Summary of electron affinity and band gap across films with (110) faces

I've put the electron affinity and band gap of 6 films with (110) faces into the table below. The figures come from PBE calculations run in SIESTA 5.4.2. Bear in mind that the structures were relaxed with a different method, PBEsol, before these runs.

| crystal | crystal structure | film | electron affinity (eV) | band gap (eV) |
|---|---|---|---|---|
| SiO2(110) | rutile | 5.9 Å | 4.005 | 4.1 |
| TiO2(110) | C2/m | 3.6 Å | 4.153 | 3.2 |
| AlGaO3(110) | C2/m | 8.7 Å | 4.042 | 2.7 |
| GaN(110) | zinc blende | 4.8 Å | 4.059 | 1.4 |
| CdGeAs2(110) | I-42d | 4.2 Å | 4.198 | 1.0 |
| GeO2(110) | C222_1 | 13.2 Å | 6.159 | 0.7 |

Of all the crystals here, SiO2(110) has the largest band gap (4.1 eV) and GeO2(110) the smallest (0.7 eV). The table suggests that the electron affinity tends to be smaller in crystals whose band gap is larger, at least as a rule. Take TiO2(110) and AlGaO3(110), which do not fit: the band gap of TiO2(110) is larger (3.2 eV, against 2.7 eV for AlGaO3(110)), whilst its electron affinity is larger (4.153 eV, against 4.042 eV).